For 11 crystals of space group P6_3mc, the elastic constant C12, Poisson's ratio and shear modulus were calculated with PET-MAD-S 1.6 using UPET. The results are given below. No calculation is involved in the mean atomic mass, which is determined by the formula.

```
crystal     C12 (GPa)  Poisson's ratio  shear modulus (GPa)  mean atomic mass (u)
NaZnP              32            0.276                21.47                    40
ScGaAu            100            0.308                40.39                   104
ZnHgSe2            40            0.334                19.40                   106
H4NF               31            0.423                 5.19                     6
LaTeF              38            0.325                20.15                    95
Hg2SeS             43            0.376                13.45                   128
NaHgP              33            0.297                13.85                    85
NaSnN              47            0.160                46.55                    52
Zr2Mo2SiC3        149            0.259               113.79                    55
NaSnSb             18            0.272                14.79                    88
ScAuC              84            0.331                40.68                    85
```

Where the elastic constant C12 is higher, the shear modulus is usually higher as well. Hg2SeS and NaZnP run against this tendency: Hg2SeS has the higher elastic constant C12 (43 GPa against 32 GPa), yet its shear modulus is lower (13.45 GPa against 21.47 GPa). ScGaAu and NaSnN form a further exception: ScGaAu has the higher elastic constant C12 (100 GPa against 47 GPa), yet its shear modulus is lower than that of NaSnN (40.39 GPa against 46.55 GPa). Averaged over the 4 crystals that contain sodium, the elastic constant C12 is 32 GPa, against 69 GPa for the rest. Of the crystals listed, Zr2Mo2SiC3 has the highest elastic constant C12 (149 GPa) and NaSnSb the lowest elastic constant C12 (18 GPa).